**Computed band gaps for crystals of space group Pnma that contain sulfur**

The table lists the band gaps of 9 crystals of space group Pnma that contain sulfur, calculated with r2SCAN in GPAW 26.7.0. Unlike the other columns, the mean atomic mass comes from the formula, not from the calculations.

| crystal | mean atomic mass (u) | band gap (eV) |
|---|---|---|
| FeSb2S4 | 61 | 0.5 |
| ZnSbS | 73 | 0.0 |
| VS | 42 | 0.0 |
| BaHfS3 | 82 | 1.6 |
| ZnBiS | 102 | 0.0 |
| CsCSN | 48 | 4.7 |
| Lu2S3 | 89 | 1.0 |
| TlAgS | 115 | 0.6 |
| ZnAsS | 57 | 0.0 |

Across the table, the band gap varies without evident dependence on the mean atomic mass. A mean band gap of 0.0 eV is found for the 3 crystals that contain zinc, compared with 1.4 eV for all others.